Listed below are the work function, mean nearest-neighbour distance and surface energy of 9 films with (100) faces, each of them calculated at the PBEsol level with the unnamed code.

| crystal | crystal structure | film | work function (eV) | mean nearest-neighbour distance (Å) | surface energy (J/m²) |
|---|---|---|---|---|---|
| ThCoSi3(100) | I4mm | 12.4 Å | 3.99 | 2.391 | 1.59 |
| CoB(100) | Pnma | 10.2 Å | 4.42 | 1.929 | 3.53 |
| Pt2SiGe(100) | Pmn2_1 | 3.6 Å | 4.87 | 2.438 | 1.13 |
| Ru2SiGe(100) | P2_1 | 14.3 Å | 4.66 | 2.421 | 2.06 |
| AgPd3(100) | I4/mmm | 7.8 Å | 5.12 | 2.723 | 1.70 |
| TaNbSe8(100) | P422 | 17.7 Å | 5.32 | 2.570 | 0.14 |
| ScPd7As2(100) | I4/mmm | 8.0 Å | 4.53 | 2.513 | 1.43 |
| TaW(100) | Cmmm | 4.8 Å | 3.84 | 2.647 | 3.73 |
| Co5Si3Ge2(100) | C2/m | 17.9 Å | 4.77 | 2.313 | 0.79 |

The surface energy and the work function tend to run in opposite directions here: a higher surface energy usually goes together with a smaller work function. An exception can be seen in Ru2SiGe(100) compared with ThCoSi3(100), since Ru2SiGe(100) has a higher surface energy (2.06 J/m² as opposed to 1.59 J/m²) but a larger work function (4.66 eV as opposed to 3.99 eV). The comparison of AgPd3(100) with ScPd7As2(100) gives a further exception. Here the higher surface energy belongs to AgPd3(100) (1.70 J/m², against 1.43 J/m² for ScPd7As2(100)), while the work function of AgPd3(100), at 5.12 eV, is larger than the 4.53 eV found for ScPd7As2(100). The largest work function in the table is found for TaNbSe8(100), namely 5.32 eV, and the smallest for TaW(100), namely 3.84 eV.